Computed Fermi velocity and volume per atom for crystals of three elements

In SIESTA 5.4.2, with PBE, the Fermi velocity and volume per atom were calculated for 9 crystals of three elements, and the table reports the results. The mean atomic mass is not a calculated result but follows from the formula.

```
crystal  structure  mean Fermi velocity (×10⁵ m/s)  mean atomic mass (u)  volume per atom (Å³)
CdCuO2       P-4m2                             4.5                  52.0                  12.2
Al2NiRu     P4/mmm                             5.2                  53.4                  12.9
Al2CoRu    Heusler                             4.4                  53.5                  12.7
NaPbO2      P4/mmm                             6.9                  65.5                  14.6
InCo2Ni     I4/mmm                             2.1                  72.8                  13.3
AlSbAs2      P-4m2                             5.1                  74.6                  28.9
CuBiS2      P4/mmm                             3.2                  84.2                  21.5
Li2TlAu      F-43m                            10.2                 103.8                  18.3
BaInPt       P-6m2                             4.5                 149.1                  30.4
```

Taken over the whole table, a higher mean atomic mass is mostly found together with a larger volume per atom. Compare AlSbAs2 and Li2TlAu. Although the volume per atom of AlSbAs2 is larger (28.9 Å³ against 18.3 Å³), its mean atomic mass (74.6 u) is lower than the 103.8 u of Li2TlAu. The volume per atom ranges from 12.2 Å³ for CdCuO2 to 30.4 Å³ for BaInPt.